We use VASP 6.6.1 with PBE+D3(BJ) to calculate the formation energy, volume per atom and density of states near the Fermi level of 15 crystals that contain tin. The table shows the results. We obtain the mean atomic mass from the formula, not from the calculations.

<table>
<tr><th>crystal</th><th>structure</th><th>formation energy (eV/atom)</th><th>volume per atom (Å³)</th><th>DOS within 0.2 eV of the Fermi level (states/eV per atom)</th><th>mean atomic mass (u)</th></tr>
<tr><td>TaSnTe4</td><td>P3m1</td><td>-0.14</td><td>28.66</td><td>0.781</td><td>135.01</td></tr>
<tr><td>TaSn2Te6</td><td>P-3m1</td><td>-0.13</td><td>28.74</td><td>0.645</td><td>131.55</td></tr>
<tr><td>SnTeSe</td><td>P6_3mc</td><td>-0.10</td><td>27.36</td><td>0.585</td><td>108.43</td></tr>
<tr><td>NbSnSe4</td><td>P2/m</td><td>-0.53</td><td>23.82</td><td>0.474</td><td>87.92</td></tr>
<tr><td>NaSn2</td><td>I4/mmm</td><td>-0.16</td><td>26.52</td><td>0.459</td><td>86.80</td></tr>
<tr><td>NbSnS4</td><td>P2/m</td><td>-0.75</td><td>21.04</td><td>0.442</td><td>56.64</td></tr>
<tr><td>In4Au3Sn</td><td>P4mm</td><td>-0.09</td><td>21.94</td><td>0.428</td><td>146.11</td></tr>
<tr><td>SnSe2</td><td>P6_3/mmc</td><td>-0.17</td><td>24.44</td><td>0.413</td><td>92.22</td></tr>
<tr><td>GeSnTeSe3</td><td>P3m1</td><td>-0.19</td><td>25.22</td><td>0.360</td><td>92.64</td></tr>
<tr><td>SiSn2O2</td><td>I-4m2</td><td>-0.43</td><td>18.80</td><td>0.350</td><td>59.50</td></tr>
<tr><td>HfSnP2I2</td><td>Pm</td><td>-0.48</td><td>27.58</td><td>0.324</td><td>102.16</td></tr>
<tr><td>ZrSnTe2Se2</td><td>Pm</td><td>-0.63</td><td>28.57</td><td>0.288</td><td>103.85</td></tr>
<tr><td>Sn3Te2Se4</td><td>P-3m1</td><td>-0.27</td><td>27.11</td><td>0.279</td><td>103.02</td></tr>
<tr><td>HfSnTe2S2</td><td>P3m1</td><td>-0.73</td><td>26.33</td><td>0.276</td><td>102.75</td></tr>
<tr><td>In2CdSnO6</td><td>P-6m2</td><td>-1.36</td><td>14.11</td><td>0.100</td><td>55.68</td></tr>
</table>

The largest volume per atom we find is that of TaSn2Te6, 28.74 Å³, and the smallest volume per atom is that of In2CdSnO6, 14.11 Å³. As a rule, the table shows a larger volume per atom for crystals whose mean atomic mass is higher.

In4Au3Sn does not follow this trend. Its mean atomic mass is higher than that of HfSnP2I2 (146.11 u against 102.16 u), but its volume per atom is smaller (21.94 Å³ against 27.58 Å³). Taking the 7 crystals that contain tellurium as one group, we obtain a mean volume per atom of 27.43 Å³. The other crystals give 22.28 Å³.